For 12 films that contain gold, the work function, mean nearest-neighbour distance and surface energy given below were obtained from PBEsol calculations performed in VASP 6.6.1.

| crystal | crystal structure | film | work function (eV) | mean nearest-neighbour distance (Å) | surface energy (J/m²) |
|---|---|---|---|---|---|
| AuO2(001) | I4_1/amd | 4.7 Å | 6.687 | 2.11 | 1.5 |
| BeAuSb(100) | P6_3mc | 8.7 Å | 4.637 | 2.38 | 0.8 |
| Ni2AuBi(110) | Heusler | 4.4 Å | 4.452 | 2.58 | 0.8 |
| AlAgAu(11-20) | R3m | 7.4 Å | 4.527 | 2.59 | 1.1 |
| TiAu2(100) | I4/mmm | 3.4 Å | 4.825 | 2.59 | 1.9 |
| GaAu(001) | Pnma | 12.6 Å | 4.308 | 2.59 | 1.1 |
| In4Au(110) | Ccce | 11.3 Å | 4.144 | 2.78 | 0.6 |
| AuPd(110) | P4/mmm | 6.0 Å | 5.458 | 2.79 | 1.7 |
| AuPdSn6Bi2(001) | P2 | 5.9 Å | 3.875 | 2.79 | 0.4 |
| CdAuSn8(010) | C222 | 17.7 Å | 4.046 | 2.86 | 0.5 |
| ScInAu2(110) | Heusler | 9.5 Å | 4.240 | 2.86 | 1.1 |
| LaAu3(0001) | P6_3/mmc | 9.4 Å | 3.965 | 2.94 | 1.1 |

With 1.9 J/m², TiAu2(100) shows the highest surface energy of the crystals listed, whereas AuPdSn6Bi2(001) shows the lowest surface energy, 0.4 J/m². For the majority of entries, a larger work function is accompanied by a higher surface energy.

BeAuSb(100) and GaAu(001) run counter to this trend. The work function is 4.637 eV for BeAuSb(100) and 4.308 eV for GaAu(001), whereas the surface energy is 0.8 J/m² and 1.1 J/m², so that the surface energy of BeAuSb(100) is lower despite its larger work function. Another exception is found in Ni2AuBi(110) relative to LaAu3(0001): the work function is larger for Ni2AuBi(110) (4.452 eV versus 3.965 eV), whereas the surface energy is lower for Ni2AuBi(110) (0.8 J/m² versus 1.1 J/m²).